This table gives calculated values of the volume per atom, band gap, density and elastic constant C11 for 9 crystals that contain lead. The calculations were carried out with PBE+U in the unnamed plane-wave code.

| crystal | volume per atom (Å³) | band gap (eV) | density (g/cm³) | C11 (GPa) |
|---|---|---|---|---|
| La2SnPbO6 (R-3) | 16.573 | 2.6 | 7.0 | 181.3 |
| PbTiO3 (cubic perovskite) | 12.549 | 2.0 | 8.0 | 280.3 |
| La2ZrPbO6 (R-3) | 16.794 | 2.6 | 6.6 | 187.3 |
| Ba2TiPbO6 (P4/mmm) | 14.606 | 0.5 | 7.1 | 240.7 |
| PbZrO3 (cubic perovskite) | 14.674 | 2.3 | 7.8 | 292.3 |
| La2HfPbO6 (R-3) | 16.667 | 2.6 | 7.6 | 190.1 |
| La2TiPbO6 (R-3) | 15.464 | 2.3 | 6.8 | 195.6 |
| SnPbO3 (cubic perovskite) | 14.020 | 1.0 | 8.9 | 260.5 |
| HfPbO3 (cubic perovskite) | 14.460 | 2.4 | 10.0 | 312.1 |

The elastic constant C11 ranges from 181.3 GPa for La2SnPbO6 to 312.1 GPa for HfPbO3. Crystals with a higher elastic constant C11 tend to have a higher density as well, although the relation is not strict. A case that does not fit is that of PbZrO3 and SnPbO3. The elastic constant C11 is 292.3 GPa for PbZrO3 and 260.5 GPa for SnPbO3, and the density is 7.8 g/cm³ and 8.9 g/cm³, so the crystal with the higher elastic constant C11 here has the lower density. The elastic constant C11 does not change in one direction along the series La2TiPbO6 195.6 GPa, La2ZrPbO6 187.3 GPa, La2HfPbO6 190.1 GPa, even though only one element is replaced by the next one down its group.